The electron affinity and band gap given below for 18 films that contain aluminium come from calculations with HSE06@PBE in GPAW. Before the calculations, the structures were relaxed with a different method, PBE.

| crystal | crystal structure | film | electron affinity (eV) | band gap (eV) |
|---|---|---|---|---|
| RbAlO2(010) | Pna2_1 | 11.9 Å | 1.459 | 4.4 |
| Al4N3F3(100) | C2 | 8.2 Å | 2.209 | 3.7 |
| AlPO4(001) | P2_1 | 4.5 Å | 2.290 | 7.4 |
| AlN(10-10) | wurtzite | 5.4 Å | 2.823 | 3.7 |
| GaAl3N4(010) | Cm | 6.3 Å | 3.021 | 3.7 |
| GaAlN2(010) | Cm | 6.3 Å | 3.303 | 3.4 |
| Al2Ga2PN3(110) | Fmm2 | 4.8 Å | 3.468 | 1.8 |
| AlAs(10-10) | wurtzite | 7.0 Å | 3.468 | 2.3 |
| AlGaInAs3(010) | Cm | 8.3 Å | 3.612 | 1.8 |
| AlGaIn2P4(11-20) | P3m1 | 10.1 Å | 3.632 | 2.2 |
| Al5In2N7(11-20) | – | 11 Å, In at the surface | 3.685 | 2.2 |
| AlGaSbAs(010) | Cm | 10.5 Å | 3.817 | 1.3 |
| AlGaO3(100) | C2/m | 20.9 Å | 3.861 | 4.3 |
| AlSb(110) | zinc blende | 11.0 Å | 4.008 | 1.1 |
| AlIn2AsP2(100) | Imm2 | 6.2 Å | 4.429 | 1.3 |
| Al2GaAs2P(010) | Imm2 | 6.0 Å | 4.646 | 1.1 |
| AlGa2As2P(11-20) | P3m1 | 6.0 Å | 4.648 | 1.0 |
| Al2Ga3AsP4(100) | Imm2 | 5.9 Å | 4.781 | 1.1 |

The electron affinity is largest for Al2Ga3AsP4(100) (4.781 eV) and smallest for RbAlO2(010) (1.459 eV). The electron affinity tends to run against the band gap, being smaller for most crystals whose band gap is larger. A counterexample is AlGaO3(100), whose band gap (4.3 eV) is larger than that of Al2Ga2PN3(110) (1.8 eV) but whose electron affinity (3.861 eV) is larger than the value for Al2Ga2PN3(110) (3.468 eV). Averaged over the 3 crystals that contain oxygen, the electron affinity is 2.537 eV, whereas the remaining crystals average 3.703 eV.